The table listed the minimum optical phonon frequency, elastic constant C13 and elastic constant C12 of 9 crystals of space group P3m1 that contain palladium, calculated with EAM in LAMMPS. The mean atomic mass listed for each crystal followed from its formula and was not computed.

```
crystal       min. optical phonon at Γ (cm⁻¹)  C13 (GPa)  C12 (GPa)  mean atomic mass (u)
Co3PdPt2                                   50     149.17     171.30                 112.2
Al2Cu2Au3Pd2                               31      76.16      99.91                 109.4
Co3Ni2Pd5                                  31     112.85     152.35                  82.6
CoNiPd2                                    67     110.62     149.39                  82.6
NiPd                                       49     106.59     121.89                  82.6
Fe2Co5Pd3                                  35     112.68     152.52                  72.6
Fe2NiPd                                    65      76.90     131.32                  69.2
Co3Ni2Pd                                   59     112.11     129.45                  66.8
Fe3Co10Pd                                  27     109.73     157.06                  61.7
```

Crystals with a higher elastic constant C13 tended to have a higher elastic constant C12 as well. The tendency did not hold for Co3Ni2Pd5 and Fe3Co10Pd. With a higher elastic constant C13 (112.85 GPa against 109.73 GPa), Co3Ni2Pd5 nevertheless had the lower elastic constant C12 of the two (152.35 GPa against 157.06 GPa).

The elastic constant C12 ranged from 99.91 GPa for Al2Cu2Au3Pd2 to 171.30 GPa for Co3PdPt2. A mean elastic constant C12 of 152.01 GPa was found for the 6 crystals that contain cobalt, compared with 117.71 GPa for the remainder. For Al2Cu2Au3Pd2 the elastic constant C13 came to 76.16 GPa and for Fe2NiPd to 76.90 GPa, almost the same, yet the elastic constant C12 was 99.91 GPa for Al2Cu2Au3Pd2 and 131.32 GPa for Fe2NiPd.